For 7 crystals of space group Immm that contain palladium, the table gives the lattice parameter b and density as calculated with PBEsol in the unnamed plane-wave code. The mean atomic mass is not a result of the calculations but follows from the formula.

```
crystal    b (Å)  mean atomic mass (u)  density (g/cm³)
MnFeNi5Pd  5.060                 63.83             9.33
PdW2B2     4.752                 99.14            14.72
In3Pd      4.516                112.72             8.43
AuPd2      3.928                136.60            14.79
PdRh2      3.795                104.08            12.49
Li2PdO2    3.767                 30.46             4.95
VPd2       3.760                 87.93            10.54
```

Across these crystals, the lattice parameter b gives no clear indication of the mean atomic mass.